## Overview of the minimum direct gap and effective electron mass of crystals that contain arsenic

The following table contains calculated minimum direct gap and effective electron mass for 7 crystals that contain arsenic. The calculations were done with rev-vdW-DF2 in Quantum ESPRESSO 7.5. The mean atomic mass follows from the formula alone and is not a result of the calculations.

```json
[
  {"crystal": "SiAs2TeO8", "structure": "Pm", "minimum direct gap (eV)": 2.0, "mean atomic mass (u)": 36.13, "electron mass (mₑ)": 0.9},
  {"crystal": "AlAsPN", "structure": "P3m1", "minimum direct gap (eV)": 0.9, "mean atomic mass (u)": 36.72, "electron mass (mₑ)": 0.5},
  {"crystal": "GaAsP2S6", "structure": "P2_1", "minimum direct gap (eV)": 0.9, "mean atomic mass (u)": 39.90, "electron mass (mₑ)": 0.9},
  {"crystal": "BAs", "structure": "P3m1", "minimum direct gap (eV)": 0.7, "mean atomic mass (u)": 42.87, "electron mass (mₑ)": 0.3},
  {"crystal": "Sn4AsClF4", "structure": "Cm", "minimum direct gap (eV)": 0.6, "mean atomic mass (u)": 66.12, "electron mass (mₑ)": 0.6},
  {"crystal": "ScInAsCl", "structure": "R3m", "minimum direct gap (eV)": 1.5, "mean atomic mass (u)": 67.54, "electron mass (mₑ)": 1.2},
  {"crystal": "PtAsF", "structure": "P3m1", "minimum direct gap (eV)": 1.5, "mean atomic mass (u)": 96.33, "electron mass (mₑ)": 0.7}
]
```

Of the crystals in the table, ScInAsCl has the largest effective electron mass (1.2 mₑ) and BAs the smallest (0.3 mₑ). Looking at the effective electron masses and minimum direct gaps together, a larger effective electron mass is mostly accompanied by a larger minimum direct gap. This does not hold for GaAsP2S6 and PtAsF. Although the effective electron mass of GaAsP2S6 is larger (0.9 mₑ compared with 0.7 mₑ), its minimum direct gap of 0.9 eV is smaller than the 1.5 eV of PtAsF.